Computed formation energy and lattice parameter c for crystals of space group Pmn2_1 that contain germanium

Listed below are the formation energy and lattice parameter c of 13 crystals of space group Pmn2_1 that contain germanium, as calculated with PBE in SIESTA 5.4.2.

```
crystal   formation energy (eV/atom)  c (Å)
CoAgGe2                         0.12  6.803
CoNiGe2                        -0.21  5.972
CoPdGe2                        -0.22  6.246
NiIrGe2                        -0.27  6.125
NiPdGe2                        -0.29  6.133
PdRuGe2                        -0.30  6.668
NiPtGe2                        -0.32  6.069
CoPdSiGe                       -0.33  6.198
PdPtGe2                        -0.44  6.262
PdRuSiGe                       -0.45  6.578
NiIrSiGe                       -0.45  6.025
PdPtSiGe                       -0.51  6.200
ZrPtGe2                        -0.55  5.606
```

Within this set, the formation energy cannot be inferred from the lattice parameter c, as no clear trend connects the two. Values of the lattice parameter c range from 5.606 Å for ZrPtGe2 to 6.803 Å for CoAgGe2.